### Calculated mean nearest-neighbour distance and Young's modulus across crystals with the antifluorite structure

We computed mean nearest-neighbour distance and Young's modulus with optB88-vdW in VASP 6.6.1 for 7 crystals with the antifluorite structure, and the table gives the results.

```
crystal  mean nearest-neighbour distance (Å)  Young's modulus (GPa)
Ga2Au                                   2.69                   40.5
Li2S                                    2.47                   79.8
Al2Co                                   2.44                  131.4
Li2Se                                   2.60                   64.3
Li2O                                    2.00                  165.2
Li2Te                                   2.82                   46.0
Al2Au                                   2.62                  100.7
```

The mean nearest-neighbour distance and the Young's modulus tend to move in opposite directions: where the mean nearest-neighbour distance is larger, the Young's modulus is mostly lower. Look at Li2Te and Ga2Au to see that the rule is not strict: Li2Te has a larger mean nearest-neighbour distance (2.82 Å against 2.69 Å), but a higher Young's modulus (46.0 GPa against 40.5 GPa). The mean nearest-neighbour distance hardly separates Li2S (2.47 Å) from Al2Co (2.44 Å), while the Young's modulus does: 79.8 GPa for Li2S, 131.4 GPa for Al2Co. In the series Li2O 2.00 Å, Li2S 2.47 Å, Li2Se 2.60 Å, Li2Te 2.82 Å, only one element changes, moving down its group, and the mean nearest-neighbour distance rises at every step. Looking at the mean nearest-neighbour distance, Li2Te sits at the top with 2.82 Å, while Li2O is at the bottom with 2.00 Å.